This table covers 11 crystals of space group Cm that contain rhodium. Listed are volume per atom and density, calculated at the PET-OMat-S level with UPET. Mean atomic mass is taken from the formula and is not an output of the calculations.

```
crystal	volume per atom (Å³)	mean atomic mass (u)	density (g/cm³)
Co2RhIr	12.590	103.2	13.618
Ta4Co6CuRh	13.182	103.7	13.057
Co3Rh2Ir	12.700	95.8	12.527
CrRh10W	14.022	105.4	12.482
Co3PtRh2	12.971	96.3	12.326
TaCu5RhMo	13.484	87.2	10.738
Co3RhRu	11.967	76.2	10.568
Co2NiRhRu	12.060	76.1	10.479
CoNi2RhRu	12.066	76.1	10.467
Al6Co2RhRu3	12.944	57.2	7.332
Al5Ni2Cu2Rh	13.825	48.2	5.793
```

- At the top of the density range is Co2RhIr with 13.618 g/cm³. At the bottom is Al5Ni2Cu2Rh with 5.793 g/cm³.
- Density generally follows mean atomic mass: crystals whose mean atomic mass is higher mostly have a higher density.
- Compare CrRh10W and Co2RhIr: CrRh10W has the higher mean atomic mass (105.4 u, 103.2 u), yet its density of 12.482 g/cm³ is lower than that of Co2RhIr, 13.618 g/cm³.
- The lower density of CrRh10W comes from looser packing, not from lighter atoms. Its volume per atom is 14.022 Å³, compared with 12.590 Å³ for Co2RhIr, while its atoms are the heavier ones.
- Of the crystals, 3 contain nickel. Their density averages 8.913 g/cm³, against 11.581 g/cm³ for the remainder.